## Maximum atomic spin moment, volume per atom and density across crystals that contain phosphorus

This table holds calculated values of maximum atomic spin moment, volume per atom and density for 8 crystals that contain phosphorus. The calculations used PBE and were run in GPAW 26.7.0. No calculation was needed for the mean atomic mass, which follows from the formula.

```
crystal      structure  max. spin moment of an atom (μB)  volume per atom (Å³)  density (g/cm³)  mean atomic mass (u)
CsCrP2Se7           C2                               2.7                 31.71              3.8                  72.7
CaNiPI             R3m                               0.2                 27.52              3.9                  64.2
Mn2Cd2AsPI2       P3m1                               3.9                 24.65              5.8                  86.8
CaMn2AsP          P3m1                               3.3                 19.55              4.3                  51.2
SrCo2P2         I4/mmm                               0.4                 16.74              5.3                  53.5
Mn2PF               Cm                               3.7                 16.32              4.1                  40.0
Mn2P             P-62m                               2.6                 11.66              6.7                  46.9
Fe2P             P-62m                               2.2                 11.24              7.0                  47.6
```

The density spans from 3.8 g/cm³ for CsCrP2Se7 to 7.0 g/cm³ for Fe2P. In most pairs of crystals, the one with the larger volume per atom has the lower density. Mn2Cd2AsPI2 and Mn2PF go against this tendency. Mn2Cd2AsPI2 has the larger volume per atom (24.65 Å³ against 16.32 Å³), yet its density, 5.8 g/cm³, is higher than that of Mn2PF, 4.1 g/cm³. The atoms of Mn2Cd2AsPI2 take up more room than those of Mn2PF, yet Mn2Cd2AsPI2 has the higher density. This follows from its higher mean atomic mass, 86.8 u compared with 40.0 u.